The table below lists the formation energy and density of states near the Fermi level of 12 crystals of space group P-62m, calculated with LDA in CP2K.

\begin{tabular}{lrr}
\hline
crystal & formation energy (eV/atom) & DOS within 0.2 eV of the Fermi level (states/eV per atom) \\
\hline
Sc6NiTe2 & -0.7734 & 1.287 \\
Sc6CoTe2 & -0.7557 & 1.208 \\
Sc6FeTe2 & -0.7167 & 1.021 \\
Ti6Si2Ge & -0.7077 & 0.608 \\
Sc6VTe2 & -0.6185 & 0.755 \\
Ni6Si2B & -0.5298 & 0.422 \\
Ni6BAs2 & -0.3332 & 0.248 \\
LaZnNi & -0.3191 & 0.675 \\
Mo6Si2Ge & -0.1601 & 0.566 \\
Ni6Sn2B & -0.1534 & 0.462 \\
ZnNiAg & 0.0893 & 0.423 \\
Ni6BC2 & 0.0970 & 0.455 \\
\hline
\end{tabular}

Where a crystal has a higher formation energy than another, its density of states near the Fermi level is in most cases lower. A counterexample is given by Mo6Si2Ge and Ni6Si2B. Although Mo6Si2Ge has the higher formation energy (-0.1601 eV/atom against -0.5298 eV/atom), a higher density of states near the Fermi level is obtained for it (0.566 states/eV per atom against 0.422 states/eV per atom). This is also observed for Ni6Sn2B and Ni6BAs2. Here, Ni6Sn2B is found to have the higher formation energy of the two (-0.1534 eV/atom, against -0.3332 eV/atom for Ni6BAs2), but a density of states near the Fermi level of 0.462 states/eV per atom, which is higher than the 0.248 states/eV per atom of Ni6BAs2. Averaged over the 4 crystals that contain tellurium, the formation energy comes to -0.7161 eV/atom, while the other crystals give a mean of -0.2521 eV/atom.